Crystals of space group P4mm that contain zinc: density, lattice parameter a and density of states near the Fermi level

Calculations with PBE in GPAW were carried out for 10 crystals of space group P4mm that contain zinc. The table gives the resulting density, lattice parameter a and density of states near the Fermi level. Unlike the other columns, the mean atomic mass is not obtained from the calculations but from the composition.

| crystal | density (g/cm³) | a (Å) | DOS within 0.2 eV of the Fermi level (states/eV per atom) | mean atomic mass (u) |
|---|---|---|---|---|
| ZnAlGe | 5.0 | 2.8989 | 0.4 | 55.0 |
| Zn4CdTe4Se | 5.1 | 3.9838 | 0.4 | 96.3 |
| ZnAlIn | 5.5 | 3.1563 | 0.4 | 69.1 |
| Zn4SnTe4Se | 5.6 | 3.9387 | 0.3 | 97.0 |
| ZnAlCd | 5.9 | 2.9653 | 0.3 | 68.3 |
| Zn4SbAs | 6.4 | 4.2077 | 0.3 | 76.4 |
| MnZnNiSn | 8.2 | 3.0399 | 0.6 | 74.4 |
| ZnFeNiSn | 8.6 | 3.0089 | 0.8 | 74.7 |
| ZrHfZn2 | 8.9 | 3.0658 | 0.7 | 100.1 |
| ZnCoNiSn | 9.0 | 3.1048 | 0.5 | 75.4 |

Of the crystals in the table, Zn4SbAs has the largest lattice parameter a (4.2077 Å) and ZnAlGe the smallest (2.8989 Å). There is a general tendency for the lattice parameter a to be larger in crystals whose mean atomic mass is higher. ZrHfZn2 and Zn4SbAs run against this tendency. ZrHfZn2 has the higher mean atomic mass of the two (100.1 u against 76.4 u), yet its lattice parameter a is smaller (3.0658 Å against 4.2077 Å). Another exception concerns ZnFeNiSn and ZnAlIn. Of the two, ZnFeNiSn has the higher mean atomic mass, 74.7 u as opposed to 69.1 u. Its lattice parameter a, however, is smaller than that of ZnAlIn, at 3.0089 Å against 3.1563 Å. A similar mean atomic mass does not imply a similar lattice parameter a: Zn4SbAs (76.4 u) and ZnCoNiSn (75.4 u) have values of the lattice parameter a of 4.2077 Å and 3.1048 Å. The 3 crystals that contain aluminium have a mean lattice parameter a of 3.0068 Å, the remaining ones a mean of 3.4785 Å.